## Comparing effective hole mass, lattice parameter b, mean nearest-neighbour distance and band gap across crystals of space group Pm that contain selenium

Here we look at 11 crystals of space group Pm that contain selenium. Their effective hole mass, lattice parameter b, mean nearest-neighbour distance and band gap were calculated with rev-vdW-DF2, using CP2K, and are given in the table.

```
crystal       hole mass (mₑ)  b (Å)  mean nearest-neighbour distance (Å)  band gap (eV)
Bi4Se4IBr3             0.757   4.22                                2.913           1.23
Ge3SnTeSe3             0.366   4.05                                2.680           0.55
Ge4Se3S                0.537   3.88                                2.564           0.87
MoSeS                  0.869   3.26                                2.467           0.79
WMoSe2S2               0.875   3.25                                2.460           0.85
WSeS                   0.792   3.24                                2.462           0.94
W2Mo2SeS7              0.768   3.20                                2.426           0.87
WMo3Te3Se3S2           1.149   3.38                                2.554           0.59
Mo4TeSe3S4             1.004   3.29                                2.478           0.75
WMo3Te5Se3             1.448   3.48                                2.637           0.79
W3MoTe3SeS4            1.137   3.34                                2.511           0.57
```

When we compare the lattice parameter b with the mean nearest-neighbour distance, we see that a larger lattice parameter b usually comes with a larger mean nearest-neighbour distance. One case that goes against this is Ge4Se3S compared with WMo3Te5Se3. With a lattice parameter b of 3.88 Å against 3.48 Å, Ge4Se3S has the larger lattice parameter b, but its mean nearest-neighbour distance of 2.564 Å is smaller than the 2.637 Å of WMo3Te5Se3.

On average, the lattice parameter b is 3.35 Å for the 8 crystals that contain sulfur and 3.92 Å for the rest. Bi4Se4IBr3 comes out with the largest lattice parameter b in the table, 4.22 Å, while W2Mo2SeS7 has the smallest, 3.20 Å.